**Calculated maximum zone-centre phonon frequency without LO shift, elastic constant C44 and mean nearest-neighbour distance of crystals that contain strontium**

Listed here are 9 crystals that contain strontium with their maximum zone-centre phonon frequency without LO shift, elastic constant C44 and mean nearest-neighbour distance, calculated at the PET-OMat-S level using UPET 0.3.1.

| crystal | structure | max. phonon at Γ, no LO shift (cm⁻¹) | C44 (GPa) | mean nearest-neighbour distance (Å) |
|---|---|---|---|---|
| Sr2CuS3 | P-6 | 326 | 1.00 | 2.44 |
| BaSrSn | half-Heusler | 97 | 8.54 | 3.57 |
| Sr2AgAuAs2 | P-6m2 | 170 | 23.96 | 2.88 |
| SrRhGe3 | I4mm | 229 | 32.27 | 2.63 |
| SrNiGe3 | I4mm | 224 | 40.11 | 2.56 |
| SrMnFeSbO6 | R3 | 590 | 64.50 | 2.04 |
| Sr2FeOsO6 | P4/mmm | 733 | 75.25 | 2.13 |
| Sr2HfCrO6 | P4/mmm | 755 | 86.91 | 2.12 |
| SrHfN2 | R-3m | 589 | 97.09 | 2.36 |

- At 97.09 GPa, the elastic constant C44 of SrHfN2 is the highest in the set. The lowest elastic constant C44 belongs to Sr2CuS3, with 1.00 GPa.
- The table shows a general trend of higher maximum zone-centre phonon frequencies without LO shift in crystals with higher elastic constants C44.
- Compared with Sr2CuS3, Sr2AgAuAs2 has a higher elastic constant C44, 23.96 GPa against 1.00 GPa. Its maximum zone-centre phonon frequency without LO shift, however, is lower: 170 cm⁻¹ for Sr2AgAuAs2 and 326 cm⁻¹ for Sr2CuS3.
- Another case I found runs against the trend as well. For SrHfN2 the elastic constant C44 is 97.09 GPa and for Sr2FeOsO6 it is 75.25 GPa, so SrHfN2 has the higher elastic constant C44. Even so, the maximum zone-centre phonon frequency without LO shift of SrHfN2, 589 cm⁻¹, is lower than that of Sr2FeOsO6, 733 cm⁻¹.
- The 3 crystals that contain oxygen have a mean elastic constant C44 of 75.55 GPa, and the others one of 33.83 GPa.